**Calculated substitution energy and distance to the site's neighbours for point defects in crystals that contain selenium**

The table below lists the substitution energy and distance to the site's neighbours of 12 point defects in crystals that contain selenium, all calculated with PET-OMAD-S in UPET.

```
crystal     crystal structure                                                                defect  substitution energy (eV)  mean distance to neighbours (Å)
Cu2GeSe2S              Cmc2_1                                             N-doped, cell of 36 atoms                      1.07                           1.9340
PbSe2                  I4/mcm                                             P-doped, cell of 24 atoms                      0.80                           2.2860
Cu3Se2                   Cmm2                                             P-doped, cell of 30 atoms                      0.25                           2.3990
Hg2TeSe                   R3m                                            Zn-doped, cell of 28 atoms                     -0.71                           2.5752
Zn2TeSe                  P3m1                                             P-doped, cell of 36 atoms                      1.35                           2.2904
CuRh2Se4               spinel                                            Ti-doped, cell of 28 atoms                     -2.36                           2.5427
Pb2SeS                 P4/mmm  Sb-doped, +0.75% biaxial strain in the (001) plane, cell of 32 atoms                      1.56                           3.0513
Hg4Te3Se                P-43m                                            Sb-doped, cell of 32 atoms                      0.87                           2.7127
Ge2SeS3                     –                                     As-doped, sheet, cell of 36 atoms                      1.35                           2.5142
Cu2ZnSnSe4              I-42m                                            Bi-doped, cell of 32 atoms                      1.62                           2.6829
PdTeSe                   P3m1                                             S-doped, cell of 27 atoms                      0.16                           2.4674
Zn2Cd2SeS3               P3m1                                            Hg-doped, cell of 32 atoms                      1.13                           2.5457
```

The lowest substitution energy is found for Ti-doped CuRh2Se4 (-2.36 eV), the highest substitution energy for Bi-doped Cu2ZnSnSe4 (1.62 eV). Comparing the distance to the site's neighbours with the substitution energy across the table reveals no systematic trend. The crystals Ti-doped CuRh2Se4 and As-doped Ge2SeS3 have almost the same distance to the site's neighbours, 2.5427 Å and 2.5142 Å, but clearly different values of substitution energy, -2.36 eV and 1.35 eV. The 3 crystals that contain zinc have a mean substitution energy of 1.37 eV, compared with 0.33 eV for the rest.